## Table of longitudinal speed of sound, minimum optical phonon frequency and Debye temperature for crystals that contain nickel

Each row is one of 13 crystals that contain nickel. The columns give the longitudinal speed of sound, minimum optical phonon frequency and Debye temperature. These were calculated in UPET with PET-OMat-S.

| crystal | structure | longitudinal speed of sound (km/s) | min. optical phonon at Γ (cm⁻¹) | elastic Debye temperature (K) |
|---|---|---|---|---|
| NiWF6 | R-3 | 3.13 | 100.88 | 267.79 |
| NiAgP | Pnma | 4.33 | 48.45 | 196.65 |
| Ta2NiO6 | P-1 | 4.41 | 74.21 | 352.52 |
| HfVNi4 | Pmmn | 5.03 | 76.58 | 347.94 |
| NiPdIrSi6 | Imm2 | 5.26 | 80.57 | 258.02 |
| V2Ni5Pd5 | Pmmm | 5.41 | 76.75 | 403.83 |
| Fe3Ni2 | Fmmm | 5.41 | 91.82 | 399.77 |
| LaAl3Ni | I4mm | 5.42 | 99.16 | 373.98 |
| Co2NiRh | P3m1 | 5.76 | 105.25 | 461.31 |
| CoNiSiGe | Pmn2_1 | 5.91 | 124.68 | 436.01 |
| Ni6Si5Ge | Pmm2 | 5.99 | 82.23 | 413.04 |
| Al4NiRhRu2 | R-3m | 6.67 | 147.48 | 536.51 |
| MgSc4NiO8 | F-43m | 7.77 | 116.67 | 594.51 |

The longitudinal speed of sound is highest for MgSc4NiO8 (7.77 km/s) and lowest for NiWF6 (3.13 km/s). The longitudinal speed of sound and the Debye temperature tend to rise together. A higher longitudinal speed of sound mostly goes with a higher Debye temperature. The tendency does not hold for NiPdIrSi6 and Ta2NiO6. The longitudinal speed of sound of NiPdIrSi6 is higher (5.26 km/s, against 4.41 km/s for Ta2NiO6). Its Debye temperature is lower (258.02 K, against 352.52 K). Some of these crystals exist only on paper. Calculations of this kind do not show which ones can be made.